For 12 selenium vacancies, defect formation energy and gap between filled and empty levels were calculated with PBEsol in GPAW 26.7.0 and are tabulated below.

```
crystal,crystal structure,defect,defect formation energy (eV),gap between filled and empty levels (eV)
Ta2Se5,Pbam,"Se vacancy (site 1 of 3), cell of 27 atoms",2.8,0.00
BiSb3Se6,–,"Se vacancy (site 4 of 6), sheet, cell of 19 atoms",1.9,0.00
Ga5CuSe8,P-42m,"Se vacancy (next to 3 Ga), cell of 27 atoms",2.5,0.04
LiAlCo4Se8,F-43m,"Se vacancy (next to 1 Al and 3 Co), cell of 27 atoms",2.8,0.08
CaSeO4,I4_1/a,"Se vacancy, cell of 23 atoms",6.2,0.16
Bi3SbSe6,–,"Se vacancy (site 3 of 6), sheet, cell of 19 atoms",1.9,0.18
Pb5TeSe4,R-3m,"Se vacancy (site 1 of 2), cell of 29 atoms",2.2,0.18
BiSb3Te2Se4,–,"Se vacancy (site 1 of 4), sheet, cell of 19 atoms",1.4,0.27
Ga2Se3,Cc,"Se vacancy (site 2 of 3), cell of 29 atoms",0.4,1.21
Zn2TeSe,P-4m2,"Se vacancy, cell of 31 atoms",3.4,1.47
BaAl2Se2S2,Cccm,"Se vacancy, cell of 41 atoms",3.2,2.14
AlHSe2,Pnma,"Se vacancy (3-fold site), cell of 31 atoms",1.2,2.15
```

In this set, the defect formation energy does not follow the gap between filled and empty levels in any clear way. Of all entries, the Se vacancy in CaSeO4 has the highest defect formation energy, at 6.2 eV, and the Se vacancy in Ga2Se3 the lowest, at 0.4 eV.